# Net spin moment per atom and work function calculated for films with (100) faces

Using SIESTA with AM05, we calculated the net spin moment per atom and work function of 8 films with (100) faces. The table summarizes the values. The crystal structures had been relaxed with PBE before these calculations were run.

| crystal | crystal structure | film | net moment per atom (μB) | work function (eV) |
|---|---|---|---|---|
| TiFeB2(100) | Pmn2_1 | 9.1 Å | 0.17 | 3.970 |
| FeCoPd(100) | I4mm | 4.2 Å | 1.75 | 4.005 |
| CsVAs2Te7(100) | C2 | 10.6 Å | 0.09 | 4.222 |
| CrTeC(100) | Pmn2_1 | 6.8 Å | 0.67 | 4.245 |
| V2SeO3(100) | – | 9 Å, Se at the surface | 0.35 | 5.099 |
| TiVO4(100) | Cmmm | 6.5 Å | 0.17 | 5.397 |
| VO2(100) | – | 9 Å, O at the surface | 0.33 | 5.526 |
| V2SO3(100) | – | 9 Å, S at the surface | 0.32 | 5.653 |

Knowing the work function of a crystal in this table says little about its net spin moment per atom. The work function of TiFeB2(100) (3.970 eV) is close to that of FeCoPd(100) (4.005 eV), but the net spin moment per atom is clearly different, at 0.17 μB against 1.75 μB.